## Table of crystals that contain oxygen with band gaps

Below are 16 crystals that contain oxygen. The columns give their band gaps. These values come from HSEsol calculations in the unnamed code. Before these calculations, the structures had been relaxed with PBE. The column for mean atomic mass needs no calculation. It follows directly from the formula.

```
crystal               structure  mean atomic mass (u)  band gap (eV)
MgZnSi2O6                    R3                  24.2          6.229
Lu2AlGaO6                    R3                  54.3          5.740
ZrHf3O8                      P1                  62.9          5.652
LuTaO4                     Pnc2                  70.0          5.266
Al2Ga2SiGeO10                P1                  28.4          5.043
LuTaO4                       C2                  70.0          4.487
ZrHf2Si4SnO16              Immm                  39.0          3.751
Ta2O5                      Pmmn                  63.1          3.735
PbTiO3                     P4mm                  60.6          3.229
TaVO5                    Pmn2_1                  44.6          3.156
PbTiO3         cubic perovskite                  60.6          2.708
LaRhO3                     R-3c                  58.0          2.207
Ba2SrSn3O9                 Cmmm                  57.5          2.161
ZnCdGeO4                   Pmma                  44.9          2.116
GaInCu2O4                 P-3m1                  47.0          1.579
RuPbO3                     Imma                  71.3          0.000
```

The largest band gap belongs to MgZnSi2O6, with 6.229 eV. The smallest belongs to RuPbO3, with 0.000 eV. Knowing the mean atomic mass does not help to predict the band gap for these crystals. 3 crystals contain lutetium. Their mean band gap is 5.164 eV. The mean for the others is 3.197 eV.